Here are 10 crystals of space group I4/mmm. The columns show formation energy, density and density of states near the Fermi level. These are calculated values. The method is PBE, and the program is CP2K 2026.2.

| crystal | formation energy (eV/atom) | density (g/cm³) | DOS within 0.2 eV of the Fermi level (states/eV per atom) |
|---|---|---|---|
| SrPd2Sb2 | -0.64 | 7.24 | 0.40 |
| SrNi2As2 | -0.63 | 6.37 | 0.65 |
| HfCo2Pt2 | -0.40 | 14.36 | 0.77 |
| LuPt2Si2 | -0.94 | 12.10 | 0.54 |
| WMo2 | 0.00 | 13.05 | 0.57 |
| Pb4As | 0.04 | 10.00 | 0.49 |
| La2CuS4 | -1.57 | 5.03 | 0.19 |
| Zr3CN2 | -1.58 | 7.00 | 0.26 |
| YIr2Si2 | -1.07 | 10.64 | 0.34 |
| Sc2PC2 | -0.48 | 3.77 | 0.30 |

Compare the density with the density of states near the Fermi level. Crystals with a higher density mostly have a higher density of states near the Fermi level too. This is a tendency, not a rule. An exception is YIr2Si2 compared with SrNi2As2. Its density is higher: 10.64 g/cm³ versus 6.37 g/cm³. Its density of states near the Fermi level is lower: 0.34 states/eV per atom versus 0.65 states/eV per atom. The top value of the density of states near the Fermi level belongs to HfCo2Pt2: 0.77 states/eV per atom. The bottom value belongs to La2CuS4: 0.19 states/eV per atom.